Calculated minimum direct gaps of crystals of three elements

We calculated the minimum direct gaps of 15 crystals of three elements with GLLB-SC, using GPAW. The values are collected below. The crystal structures were relaxed beforehand with PBE. The mean atomic mass is not a calculated result. It follows from the formula.

```
crystal	minimum direct gap (eV)	mean atomic mass (u)
Pb2TeSe (P3m1)	2.01	155.2
Pb2SeS (R-3m)	1.16	131.4
CsPbCl3 (cubic perovskite)	3.80	89.3
CsBSe3 (P2_1/c)	3.13	76.1
CsCdF3 (cubic perovskite)	7.23	60.5
ZrHfO4 (Pmmn)	7.34	55.6
Li2HfN2 (P-3m1)	4.34	44.1
TiSnO4 (Pnc2)	5.15	38.4
Y2Sc3N5 (C2/m)	1.96	38.3
ZrTiO4 (P2_1)	4.74	33.8
ScGaO3 (R-3)	7.03	32.5
GaAlN2 (P-4m2)	4.28	31.2
ZnSO4 (F-43m)	7.63	26.9
KMgF3 (cubic perovskite)	12.92	24.1
Si3GeO8 (P-4m2)	8.19	23.7
```

The largest minimum direct gap in the table belongs to KMgF3 (12.92 eV), the smallest to Pb2SeS (1.16 eV). Sorting by mean atomic mass roughly reverses the order by minimum direct gap: a higher mean atomic mass mostly goes with a smaller minimum direct gap. The tendency does not hold for ZrHfO4 and GaAlN2. With a mean atomic mass of 55.6 u against 31.2 u, ZrHfO4 still has a minimum direct gap of 7.34 eV, which is larger than the 4.28 eV of GaAlN2. Close in mean atomic mass (24.1 u against 23.7 u), KMgF3 and Si3GeO8 still differ clearly in minimum direct gap (12.92 eV against 8.19 eV). Crystals that contain selenium (3 of them) average 2.10 eV in minimum direct gap, compared with 6.22 eV for the remaining entries.